For 7 films with (110) faces, the table gives the work function and density of states near the Fermi level, all calculated in SIESTA at the PBEsol level. All geometries were relaxed with LDA first, and the values here were calculated on those.

```
crystal       crystal structure    film  work function (eV)  DOS within 0.2 eV of the Fermi level (states/eV per atom)
HfTiN2(110)              P4/mmm   8.7 Å                2.17                                                       0.43
MnS(110)              rock salt   8.5 Å                4.02                                                       0.73
TiMoSi4(110)               F222   6.0 Å                4.14                                                       0.59
NbAlRu2(110)             P4/mmm   4.3 Å                4.37                                                       0.89
CoOsSb4(110)               P2/m  11.3 Å                4.58                                                       0.55
Fe(110)                     bcc  13.6 Å                4.71                                                       0.99
MnRhP4(110)                P2/m   9.7 Å                5.00                                                       0.48
```

The highest density of states near the Fermi level in the table belongs to Fe(110), at 0.99 states/eV per atom, and the lowest density of states near the Fermi level belongs to HfTiN2(110), at 0.43 states/eV per atom. Knowing the work function of a crystal here doesn't tell you much about its density of states near the Fermi level.